## Crystals that contain europium: maximum atomic spin moments

The maximum atomic spin moments shown for the following 7 crystals that contain europium were obtained by calculation, with PBEsol+U as the method and ABINIT 10.8.3 as the code. Before these calculations, all structures were relaxed with PBEsol. Unlike the other columns, the mean atomic mass is taken from the formula, not calculated.

| crystal | mean atomic mass (u) | max. spin moment of an atom (μB) |
|---|---|---|
| EuTe (rock salt) | 139.78 | 6.86 |
| EuSe (rock salt) | 115.47 | 6.84 |
| EuS (rock salt) | 92.01 | 6.82 |
| EuO (rock salt) | 83.98 | 6.83 |
| EuSiN2 (P3m1) | 52.01 | 6.79 |
| SrEuTi2O6 (Fm-3m) | 43.13 | 6.80 |
| EuB6 (Pm-3m) | 30.97 | 6.79 |

In most cases, a crystal whose mean atomic mass is higher also has a larger maximum atomic spin moment. Compare EuS with EuO: the mean atomic mass is 92.01 u for EuS and 83.98 u for EuO, so EuS has the higher mean atomic mass. Its maximum atomic spin moment, however, is smaller, 6.82 μB against 6.83 μB. Consider EuO 6.83 μB, EuS 6.82 μB, EuSe 6.84 μB, EuTe 6.86 μB. A single element moves down its group, yet the maximum atomic spin moment does not change in one direction only.